Listed below are the Fermi velocity and density of states near the Fermi level of 6 crystals of space group R-3m that contain nitrogen. The values were calculated with FLEUR at the PBEsol level. The crystal structures had been relaxed beforehand with PBE.

```
crystal	mean Fermi velocity (×10⁵ m/s)	DOS within 0.2 eV of the Fermi level (states/eV per atom)
Mn2NCl	2.53	0.6
VMnN2	3.53	0.7
ZrMoN2	4.80	0.5
Ti2CN	5.96	0.3
Zr2CN	8.01	0.3
Hf2CN	8.88	0.2
```

The highest density of states near the Fermi level is found for VMnN2 (0.7 states/eV per atom), the lowest for Hf2CN (0.2 states/eV per atom). In most cases, the density of states near the Fermi level is lower where the Fermi velocity is higher. An exception is provided by VMnN2 and Mn2NCl: VMnN2 has the higher Fermi velocity (3.53 ×10⁵ m/s against 2.53 ×10⁵ m/s), yet its density of states near the Fermi level is higher (0.7 states/eV per atom against 0.6 states/eV per atom). The mean density of states near the Fermi level is 0.3 states/eV per atom for the 3 members that contain carbon and 0.6 states/eV per atom for the remainder of the set.